# Volume per atom and density: results for crystals of two elements

This table holds volume per atom and density for 11 crystals of two elements. The calculations used rPW86PBE as implemented in ABACUS. The mean atomic mass is not a calculated result. It follows from the formula.

| crystal | structure | volume per atom (Å³) | density (g/cm³) | mean atomic mass (u) |
|---|---|---|---|---|
| PbTe | rock salt | 37.5 | 7.42 | 167.4 |
| Ag2S | antifluorite | 21.3 | 6.43 | 82.6 |
| CdTe | zinc blende | 37.9 | 5.25 | 120.0 |
| SnSe2 | CdI2 type | 29.2 | 5.24 | 92.2 |
| ZnSe | zinc blende | 24.4 | 4.91 | 72.2 |
| InP | zinc blende | 27.4 | 4.43 | 72.9 |
| CsBr | CsCl type | 42.6 | 4.15 | 106.4 |
| ZnS | zinc blende | 20.8 | 3.90 | 48.7 |
| SiC | zinc blende | 10.8 | 3.09 | 20.0 |
| NaCl | rock salt | 23.4 | 2.07 | 29.2 |
| KCl | rock salt | 31.2 | 1.99 | 37.3 |

Crystals with a higher density mostly have a higher mean atomic mass as well. Ag2S and CsBr break the trend. With 6.43 g/cm³, the density of Ag2S is higher than the 4.15 g/cm³ of CsBr. The mean atomic mass of Ag2S is lower, though: 82.6 u against 106.4 u. Why is CsBr less dense than Ag2S when its atoms are heavier? Its atoms take up more room: 42.6 Å³ per atom against 21.3 Å³. Density is mean atomic mass over volume per atom. PbTe has the highest density, at 7.42 g/cm³. KCl has the lowest density, at 1.99 g/cm³.